### Table of surface energy and work function for films with (100) faces

This entry recorded the surface energy and work function of 12 films with (100) faces. All values were calculated at the PBEsol level with Quantum ESPRESSO 7.5.

| crystal | crystal structure | film | surface energy (J/m²) | work function (eV) |
|---|---|---|---|---|
| SiGe2C(100) | Pmn2_1 | 4.6 Å | 1.4 | 4.861 |
| Al3CoNi2(100) | Cmmm | 4.0 Å | 2.0 | 4.802 |
| CoPdSi2(100) | P2_1 | 4.6 Å | 1.2 | 4.793 |
| ZrIr2MoSi2(100) | Pmn2_1 | 7.6 Å | 2.9 | 4.634 |
| TiAsTe(100) | Immm | 3.5 Å | 0.9 | 4.487 |
| TiGeSb(100) | P4/nmm | 3.7 Å | 1.3 | 4.392 |
| ReMo2(100) | Fmmm | 4.7 Å | 3.8 | 4.201 |
| TiNbGe2(100) | Cmmm | 5.4 Å | 2.0 | 4.200 |
| LaTe2(100) | Pma2 | 6.8 Å | 0.8 | 4.098 |
| ScTaAl2(100) | Pmn2_1 | 3.8 Å | 1.8 | 3.882 |
| TaNb(100) | Cmmm | 8.2 Å | 2.7 | 3.711 |
| TiTa2Nb2N5(100) | C2/m | 13.9 Å | 1.9 | 3.355 |

The surface energy ranged from 0.8 J/m² for LaTe2(100) to 3.8 J/m² for ReMo2(100). The work function of a crystal here gave no useful indication of its surface energy.